Crystals of four elements, calculated bulk modulus, Young's modulus, maximum zone-centre phonon frequency without LO shift and formation energy

The table below lists the bulk modulus, Young's modulus, maximum zone-centre phonon frequency without LO shift and formation energy of 17 crystals of four elements, calculated at the SevenNet-l3i5 level with SevenNet 0.13.0.

```
crystal     structure  bulk modulus (GPa)  Young's modulus (GPa)  max. phonon at Γ, no LO shift (cm⁻¹)  formation energy (eV/atom)
Cd5HgSe3S3       P3m1               49.11                     39                                 258.2                     -0.5470
NbMoTe2Se2       P2/m               16.47                     20                                 256.9                     -0.4748
LuY5Ta2O14       C2/m              140.63                    181                                 902.2                     -3.3710
SiGeSn2O8        Pmmm              210.37                    284                                 801.8                     -1.7708
Ga2CdGeN4         I-4              164.15                    200                                 656.5                     -0.1949
ZrHfCrN3         P3m1              193.43                    165                                 519.7                     -1.2217
Ba2GePbO6      P4/mmm              109.09                    180                                 607.5                     -1.8778
Ti2Al8NiCu     P4/mmm               97.07                    114                                 423.0                     -0.2310
TiNbCo8Mo2       P3m1              232.61                    195                                 387.1                     -0.2011
Li4ZrS3O       Cmc2_1               39.85                     44                                 651.4                     -1.6016
In2Cu2SeS3         C2               61.72                     55                                 294.2                     -0.4797
K4IrRuO6           C2               93.74                     93                                 516.7                     -1.0919
Sr3ZrRuO7        I4mm              133.88                    168                                 656.8                     -2.5146
TiTaNbC3         Imm2              298.90                    447                                 648.9                     -0.7352
ScAlSi2O7          C2              166.45                    190                                1060.8                     -2.9894
MgZn4CdO6          Cm              119.74                     95                                 558.9                     -1.5510
ZnCdHgSe3        Imm2               47.49                     42                                 187.0                     -0.5026
```

Of the crystals listed, TiTaNbC3 has the highest Young's modulus (447 GPa) and NbMoTe2Se2 the lowest (20 GPa). The data suggest that the bulk modulus is generally higher for crystals with a higher Young's modulus. This does not hold for every pair. LuY5Ta2O14 has the higher Young's modulus (181 GPa against 165 GPa for ZrHfCrN3), yet its bulk modulus is lower: 140.63 GPa against 193.43 GPa. Another departure from the trend is seen with Li4ZrS3O and Cd5HgSe3S3. The Young's modulus of Li4ZrS3O is higher than that of Cd5HgSe3S3 (44 GPa against 39 GPa), but the bulk modulus of Li4ZrS3O is lower, at 39.85 GPa compared with 49.11 GPa. For the 4 entries that contain selenium, the mean Young's modulus is 39 GPa. The remaining entries have a mean of 181 GPa.